# Crystals that contain oxygen: band gaps

This table gives calculated band gaps of 18 crystals that contain oxygen. The calculations were done with WC in Quantum ESPRESSO 7.5. The geometries come from a prior relaxation with r2SCAN. Mean atomic mass follows from the formula alone and is not a result of the calculations.

```
crystal            band gap (eV)  mean atomic mass (u)
RuO2 (Pa-3)                 0.00                    44
LaScAl2O6 (Imm2)            3.66                    33
RuO2 (rutile)               0.00                    44
LaYSc2O6 (P4/mmm)           2.54                    41
TiO2 (Pbca)                 2.29                    27
ZrHfSi2O8 (Cm)              4.20                    38
GeO2 (P6_222)               3.26                    35
MoPbO4 (I4_1/a)             2.70                    61
CaSc2FeO6 (R-3)             0.00                    28
VO2 (P4_2/mnm)              0.00                    28
CaTiPb2O6 (P4mm)            0.54                    60
In2CdGeO6 (P-6m2)           0.00                    51
VWO4 (Pnc2)                 0.00                    50
ZrHfO4 (R-3m)               3.43                    56
TiGeN2O (Cc)                2.57                    33
HfMoO5 (I4mm)               0.96                    51
NbVO4 (Cmmm)                0.00                    35
HfIn2CdO6 (P-6m2)           0.00                    62
```

Across these crystals, the mean atomic mass varies without a clear dependence on the band gap. The 3 crystals that contain vanadium have a mean band gap of 0.00 eV, the others one of 1.74 eV.

Measured band gaps are usually larger than those calculated with WC.